I calculated the effective hole mass and band gap of 6 crystals that contain indium with PBE, using Quantum ESPRESSO, and the values are collected in the table below. The crystal structures I started from were relaxed with LDA. Keep in mind that the mean atomic mass is not a computed result. It is fixed by the composition.

```
crystal	structure	hole mass (mₑ)	band gap (eV)	mean atomic mass (u)
AlGaIn2O6	R3	1.94	2.43	42.23
LuGaIn2O6	R3	2.39	2.43	57.03
GaIn2BiO6	R3	2.00	1.78	60.43
InAlN2	P3m1	0.44	1.04	42.45
Sc2AlInN4	Pmmm	0.39	0.85	35.97
InCdS2Cl	P2/m	0.93	0.79	65.36
```

LuGaIn2O6 comes out on top in effective hole mass at 2.39 mₑ, while Sc2AlInN4 sits at the bottom with 0.39 mₑ. There is a loose tendency for crystals with a larger band gap to have a larger effective hole mass too. One case that goes against this is AlGaIn2O6 and GaIn2BiO6: AlGaIn2O6 has the larger band gap of the two (2.43 eV against 1.78 eV), yet its effective hole mass of 1.94 mₑ is smaller than the 2.00 mₑ of GaIn2BiO6. I would expect the measured band gaps to be larger, since PBE usually underestimates them. Keep in mind that a calculation like this does not show whether each crystal can be made, and a few exist only on paper.